Calculated density and formation energy of crystals of space group Pm

This exercise uses 14 crystals of space group Pm. Their density and formation energy come from calculations with r2SCAN in the unnamed code. Note the mean atomic mass column. It is taken from the formula, not from the calculations.

| crystal | mean atomic mass (u) | density (g/cm³) | formation energy (eV/atom) |
|---|---|---|---|
| Si7Ge | 33.65 | 2.735 | 0.02 |
| YSc4InN6 | 38.97 | 5.329 | −1.74 |
| ZrTiMo2Si8 | 46.31 | 5.181 | −0.34 |
| Co4Ni4Si5Ge3 | 51.80 | 7.069 | −0.35 |
| Co3PdSi3Ge | 55.01 | 7.250 | −0.35 |
| GdLu4Y3O12 | 65.79 | 8.071 | −3.79 |
| Si3Ge3Sn2 | 67.45 | 4.560 | 0.12 |
| Ga2SbP | 73.05 | 5.011 | −0.32 |
| Ni6Ir2Si3Ge | 74.46 | 10.498 | −0.46 |
| Ta2RuCN2 | 83.83 | 12.139 | −0.35 |
| AlGa2InSb3As | 90.18 | 5.177 | −0.24 |
| AlGa2InSb4 | 96.04 | 5.228 | −0.22 |
| Bi4IBr3O4 | 105.54 | 7.474 | −1.17 |
| Pt7IrSi6Ge2 | 116.97 | 12.720 | −0.65 |

The density and the formation energy mostly move in opposite ways. A crystal with a higher density usually has a lower formation energy. The trend has exceptions. One is Ta2RuCN2. Its density is 12.139 g/cm³, above the 5.329 g/cm³ of YSc4InN6. But its formation energy, −0.35 eV/atom, is higher than the −1.74 eV/atom of YSc4InN6. Compare Pt7IrSi6Ge2 and GdLu4Y3O12 as well. The density is 12.720 g/cm³ for Pt7IrSi6Ge2 and 8.071 g/cm³ for GdLu4Y3O12. The higher density thus belongs to Pt7IrSi6Ge2. Even so, the formation energy of Pt7IrSi6Ge2 (−0.65 eV/atom) is higher than that of GdLu4Y3O12 (−3.79 eV/atom). Si3Ge3Sn2 has the highest formation energy in the table, 0.12 eV/atom. The lowest formation energy belongs to GdLu4Y3O12, with −3.79 eV/atom.